# The maximum shift of a host atom and defect formation energy of lithium interstitials from calculation

The table lists the maximum shift of a host atom and defect formation energy of 11 lithium interstitials. All values were calculated with PBE+D3(BJ) in GPAW 26.7.0.

```
crystal   crystal structure                                                                       defect  max. shift of a host atom (Å)  defect formation energy (eV)
MoSe2              P6_3/mmc                                            Li interstitial, cell of 25 atoms                          0.986                          -0.4
SeS2                     C2                                            Li interstitial, cell of 25 atoms                          0.613                          -0.8
TiS2              CdI2 type                                            Li interstitial, cell of 28 atoms                          0.140                          -2.2
Al2TeSe                 R3m                                            Li interstitial, cell of 29 atoms                          0.111                          -0.3
TiAsCl                 P3m1    Li interstitial, +1% biaxial strain in the (0001) plane, cell of 28 atoms                          0.097                          -1.3
NbWSe4                 Pmmn                                            Li interstitial, cell of 25 atoms                          0.095                          -1.8
NbWS4                 P-6m2                                            Li interstitial, cell of 25 atoms                          0.087                          -2.1
NbWSe2S2               P3m1                                            Li interstitial, cell of 25 atoms                          0.085                          -2.2
GaS                P6_3/mmc                                            Li interstitial, cell of 33 atoms                          0.084                          -0.5
WMoSeS3                P3m1                                            Li interstitial, cell of 25 atoms                          0.077                          -0.7
HfTe2             CdI2 type  Li interstitial, +1.2% biaxial strain in the (0001) plane, cell of 28 atoms                          0.038                          -1.3
```

The defect formation energy and the maximum shift of a host atom show no clear relation in this table. The mean defect formation energy is -2.0 eV for the 3 crystals that contain niobium. For the rest it is -0.9 eV. The defects are neutral. Their energies refer to atoms exchanged with the pure elements.